# Calculated maximum atomic spin moment, maximum gap near the Fermi level and defect formation energy of point defects in crystals that contain hydrogen

Here you find 6 point defects in crystals that contain hydrogen with their maximum atomic spin moment, maximum gap near the Fermi level and defect formation energy, each calculated with PBE in SIESTA.

```
crystal,crystal structure,defect,max. spin moment of an atom (μB),max. gap near the Fermi level (eV),defect formation energy (eV)
InHF2,P4/mmm,"H interstitial, cell of 33 atoms",0.910,0.743,2.1
CsNaH2O2,Pm,"Na vacancy, cell of 47 atoms",0.260,2.824,3.0
LiHF2,R-3m,"H vacancy, −2% biaxial strain in the (0001) plane, cell of 31 atoms",0.472,6.932,4.0
InHO2,Pmn2_1,"In vacancy, cell of 31 atoms",0.677,1.657,8.9
ZnH2O2,–,"H vacancy, sheet, cell of 34 atoms",0.750,2.549,2.7
SrMg2FeH8,P-3m1,"Fe-on-Mg antisite, cell of 36 atoms",3.241,0.986,2.4
```

You can see a tendency for the maximum atomic spin moment to be smaller where the maximum gap near the Fermi level is larger. The tendency breaks for the H vacancy in LiHF2 and the Na vacancy in CsNaH2O2. With 6.932 eV against 2.824 eV, the maximum gap near the Fermi level of the H vacancy in LiHF2 is larger, yet its maximum atomic spin moment (0.472 μB) is larger than that of the Na vacancy in CsNaH2O2 (0.260 μB). The maximum gap near the Fermi level is largest for the H vacancy in LiHF2, at 6.932 eV, and smallest for the H interstitial in InHF2, at 0.743 eV. All defects are neutral, and their energies refer to atoms exchanged with the pure elements.